We calculate the band gaps of 7 crystals that contain oxygen with PBEsol in CP2K, and the table below gives the results. The crystal structures come from an earlier relaxation with r2SCAN. We add the mean atomic mass from the formula. It is not a result of the calculations.

| crystal | band gap (eV) | mean atomic mass (u) |
|---|---|---|
| AlGa3O6 (R-3) | 3.2 | 33.21 |
| InAsO4 (P3_121) | 2.4 | 42.29 |
| LaYMgO4 (I4mm) | 2.6 | 45.16 |
| WTeO6 (P2/m) | 1.1 | 50.93 |
| ZrO (P-62m) | 0.0 | 53.61 |
| Ag2WSnO6 (R-3) | 1.7 | 61.43 |
| TiPbBi2O6 (Pmm2) | 1.4 | 76.90 |

In most cases, a higher mean atomic mass goes with a smaller band gap. The tendency does not hold for Ag2WSnO6 and WTeO6. Although Ag2WSnO6 has the higher mean atomic mass of the two, 61.43 u against 50.93 u, its band gap of 1.7 eV is larger than the 1.1 eV of WTeO6.

The comparison of TiPbBi2O6 with ZrO gives a further exception. Although TiPbBi2O6 has the higher mean atomic mass, with 76.90 u against 53.61 u, its band gap (1.4 eV) is larger than the value for ZrO (0.0 eV). The band gap is largest for AlGa3O6, at 3.2 eV, and smallest for ZrO, at 0.0 eV.